## Films that contain silicon and their calculated density of states near the Fermi level and surface energy

We have now completed PBEsol calculations in CP2K for 13 films that contain silicon, and the table below gives the resulting density of states near the Fermi level and surface energy for each of them.

| crystal | crystal structure | film | DOS within 0.2 eV of the Fermi level (states/eV per atom) | surface energy (J/m²) |
|---|---|---|---|---|
| VCo2MoSi2(100) | Pmn2_1 | 5.3 Å | 1.2 | 3.32 |
| CaAlSi(11-20) | P-6m2 | 4.2 Å | 1.2 | 1.14 |
| ZrHfSi2(010) | Pmc2_1 | 5.2 Å | 1.0 | 2.52 |
| WMoSi4(100) | Cmmm | 4.5 Å | 0.7 | 2.48 |
| ZrTiSi2(010) | Pmc2_1 | 10.3 Å | 0.7 | 2.54 |
| WSi2(110) | I4/mmm | 4.6 Å | 0.7 | 2.52 |
| W2Si3Ge(010) | Amm2 | 6.9 Å | 0.7 | 2.36 |
| TaSiGe(0001) | P3_212 | 4.4 Å | 0.6 | 2.05 |
| VW2Si6(010) | Immm | 15.6 Å | 0.5 | 2.73 |
| Ni2Si(001) | Pnma | 7.0 Å | 0.5 | 2.37 |
| NiPtSiGe(100) | Pmn2_1 | 5.3 Å | 0.4 | 1.68 |
| CoNiSi2(010) | Pmc2_1 | 17.3 Å | 0.4 | 3.34 |
| MoSiC2(11-20) | P6_3mc | 4.6 Å | 0.3 | 1.99 |

Knowing the surface energy of a crystal in this table tells us little about its density of states near the Fermi level. The density of states near the Fermi level of VCo2MoSi2(100) and of CoNiSi2(010) differs clearly (1.2 states/eV per atom and 0.4 states/eV per atom) even though their surface energy is nearly identical (3.32 J/m² and 3.34 J/m²).